## Overview of the calculated formation energy, volume per atom and density of crystals that contain tellurium

The table reports formation energy, volume per atom and density for 10 crystals that contain tellurium. These values were not measured but calculated, with r2SCAN in VASP. These calculations leave open whether every crystal listed can actually be prepared. Some of them exist only on paper.

\begin{tabular}{lrrrr}
\hline
crystal & structure & formation energy (eV/atom) & volume per atom (Å³) & density (g/cm³) \\
\hline
Sc2TeS2 & Immm & -1.938 & 25.250 & 3.7 \\
K6ZnTe4 & P6\_3mc & -1.153 & 39.194 & 3.1 \\
CaGa2Te4 & Cccm & -0.814 & 31.987 & 5.1 \\
Zn4Cd4Te5Se3 & Pm & -0.629 & 29.359 & 5.6 \\
Zn4Hg2TeSe5 & P3m1 & -0.562 & 25.848 & 6.3 \\
Zn4HgTe5 & I-4 & -0.490 & 29.778 & 6.1 \\
ZnSnTeSe & P4/mmm & -0.294 & 25.509 & 6.4 \\
GeSnTe2 & Fd-3m & -0.122 & 29.427 & 6.3 \\
SnBiSbTe4 & C2/m & -0.055 & 32.645 & 7.0 \\
Cu3BiTe4 & C2/m & -0.014 & 25.019 & 7.5 \\
\hline
\end{tabular}

- Crystals with a higher density tend to have a higher formation energy as well.
- The tendency does not hold for Sc2TeS2 and K6ZnTe4. With a density of 3.7 g/cm³, Sc2TeS2 exceeds K6ZnTe4 (3.1 g/cm³), but its formation energy, −1.938 eV/atom, is lower than that of K6ZnTe4, −1.153 eV/atom.
- The 3 crystals that contain tin have a mean density of 6.6 g/cm³, compared with 5.3 g/cm³ for the remaining crystals.
- The highest density in the table is found for Cu3BiTe4 (7.5 g/cm³), and the lowest density for K6ZnTe4 (3.1 g/cm³).